**Crystals that contain selenium: mean nearest-neighbour distance and band gap**

Calculated mean nearest-neighbour distance and band gap for 15 crystals that contain selenium. Method: PBE+U. Code: VASP. The mean atomic mass column comes from the formula, not from the calculations.

| crystal | structure | mean nearest-neighbour distance (Å) | band gap (eV) | mean atomic mass (u) |
|---|---|---|---|---|
| CaCuSeO | Pmmm | 2.3115 | 0.00 | 49.65 |
| MgSe | zinc blende | 2.5948 | 2.54 | 51.64 |
| MgMnSe2 | P-4m2 | 2.5956 | 2.40 | 59.30 |
| GaCuSeS | Cc | 2.3491 | 0.84 | 61.08 |
| CuSe | P4_2/mmc | 2.4300 | 0.00 | 71.26 |
| ZnSe | zinc blende | 2.4686 | 1.48 | 72.18 |
| InCuSeS | Cc | 2.4127 | 0.32 | 72.35 |
| MnCdSe2 | Cm | 2.6178 | 1.10 | 81.32 |
| Zn2TeSe | P3m1 | 2.5232 | 0.65 | 84.33 |
| CdSe | zinc blende | 2.6856 | 0.49 | 95.69 |
| MgPb2SeS2 | P3m1 | 2.8498 | 0.57 | 96.97 |
| TlCuSe2 | I-42d | 2.5217 | 0.00 | 106.47 |
| CdPb2SeS2 | P3m1 | 2.9039 | 0.71 | 111.65 |
| HgPb2SeS2 | P3m1 | 2.9151 | 0.36 | 126.35 |
| HgSe | zinc blende | 2.7155 | 0.00 | 139.78 |

Mean nearest-neighbour distance runs from 2.3115 Å for CaCuSeO up to 2.9151 Å for HgPb2SeS2. Trend: higher mean atomic mass, larger mean nearest-neighbour distance. It holds for most rows, not all. InCuSeS is an exception with respect to MgSe. Its mean atomic mass is higher (72.35 u against 51.64 u), but its mean nearest-neighbour distance is smaller (2.4127 Å against 2.5948 Å). One element changes down a group: ZnSe 2.4686 Å, CdSe 2.6856 Å, HgSe 2.7155 Å. Mean nearest-neighbour distance rises at each step.